The density and mean nearest-neighbour distance given here for 7 crystals that contain tin are calculated values (PBE, VASP). The mean atomic mass in the table is determined by the composition alone and is not an output of the calculations.

<table>
<tr><th>crystal</th><th>density (g/cm³)</th><th>mean nearest-neighbour distance (Å)</th><th>mean atomic mass (u)</th></tr>
<tr><td>SiSn (Pmm2)</td><td>4.4</td><td>2.549</td><td>73</td></tr>
<tr><td>KNaLa2Sn4O12 (Pmm2)</td><td>6.1</td><td>2.203</td><td>50</td></tr>
<tr><td>Cd2Sn3O8 (C2/m)</td><td>6.3</td><td>2.111</td><td>55</td></tr>
<tr><td>CdSn2Te2Se (P2_1/m)</td><td>6.3</td><td>3.036</td><td>114</td></tr>
<tr><td>NiSn4 (Ccce)</td><td>7.6</td><td>2.736</td><td>107</td></tr>
<tr><td>Cu3Ag3Sn2 (Amm2)</td><td>9.1</td><td>2.746</td><td>94</td></tr>
<tr><td>Mo6SnAs (Pm-3)</td><td>10.0</td><td>2.552</td><td>96</td></tr>
</table>

- The largest mean nearest-neighbour distance in the table is found for CdSn2Te2Se, with 3.036 Å. The smallest mean nearest-neighbour distance is that of Cd2Sn3O8, with 2.111 Å.
- A larger mean nearest-neighbour distance is mostly accompanied by a higher mean atomic mass in this table.
- An exception is KNaLa2Sn4O12: its mean nearest-neighbour distance is larger than that of Cd2Sn3O8 (2.203 Å against 2.111 Å), yet its mean atomic mass is lower (50 u against 55 u).